**Calculated density, band gap and mean nearest-neighbour distance for crystals with the half-Heusler structure**

7 crystals with the half-Heusler structure with their density, band gap and mean nearest-neighbour distance, calculated with r2SCAN in GPAW. The mean atomic mass is not calculated but taken from the formula.

| crystal | density (g/cm³) | band gap (eV) | mean nearest-neighbour distance (Å) | mean atomic mass (u) |
|---|---|---|---|---|
| TiFeTe | 7.688 | 1.3 | 2.53 | 77 |
| CaBrCl | 3.113 | 4.9 | 3.00 | 52 |
| ScRhSe | 6.744 | 0.0 | 2.63 | 76 |
| ScRhS | 5.768 | 0.0 | 2.56 | 60 |
| ScRhTe | 7.375 | 0.8 | 2.72 | 92 |
| AlCoGe | 6.075 | 0.0 | 2.41 | 53 |
| NaLiSe | 2.684 | 3.2 | 2.80 | 36 |

Mean nearest-neighbour distance and band gap tend to rise together in this table. Against the trend, ScRhSe has a larger mean nearest-neighbour distance than TiFeTe, 2.63 Å against 2.53 Å, while its band gap of 0.0 eV is smaller than the 1.3 eV of TiFeTe. Mean nearest-neighbour distance ranges from 2.41 Å for AlCoGe to 3.00 Å for CaBrCl.